## Ruthenium-doped crystals and their change in volume per atom and distance to the site's neighbours

Each row of the table is one of 14 ruthenium-doped crystals. The columns give the change in volume per atom and distance to the site's neighbours. These are results of PBEsol calculations in VASP.

| crystal | crystal structure | defect | change in volume (%) | mean distance to neighbours (Å) |
|---|---|---|---|---|
| AlIn2SbP2 | P3m1 | Ru-doped, cell of 36 atoms | -2.0 | 2.259 |
| AlGa2In2P5 | R3m | Ru-doped, cell of 30 atoms | -0.7 | 2.265 |
| Al4CuPt | I422 | Ru-doped, cell of 24 atoms | -0.5 | 2.543 |
| FeW3 | Fm-3m | Ru-doped, cell of 32 atoms | -0.5 | 2.666 |
| Pt | hcp | Ru-doped, cell of 36 atoms | -0.4 | 2.746 |
| RbOs2O6 | Fd-3m | Ru-doped, cell of 36 atoms | -0.4 | 1.921 |
| Al2CuPt2 | P3m1 | Ru-doped, cell of 30 atoms | -0.3 | 2.614 |
| Os | hcp | Ru-doped, cell of 36 atoms | -0.1 | 2.697 |
| PdIrGe | P4/nmm | Ru-doped, cell of 24 atoms | 0.0 | 2.673 |
| Zn11Ir2 | I-43m | Ru-doped, cell of 26 atoms | 0.0 | 2.633 |
| SrIr2 | cubic Laves | Ru-doped, cell of 24 atoms | 0.3 | 2.684 |
| FeCo2Si | Heusler | Ru-doped, cell of 32 atoms | 1.0 | 2.496 |
| HfCo2Si2 | I4/mmm | Ru-doped, cell of 25 atoms | 1.8 | 2.287 |
| CoP3 | Im-3 | Ru-doped, cell of 32 atoms | 1.9 | 2.288 |

Sort the crystals by change in volume per atom. The distance to the site's neighbours then follows no clear trend. Split the table into two groups. The 3 crystals that contain phosphorus have a mean distance to the site's neighbours of 2.271 Å. The rest have a mean of 2.542 Å.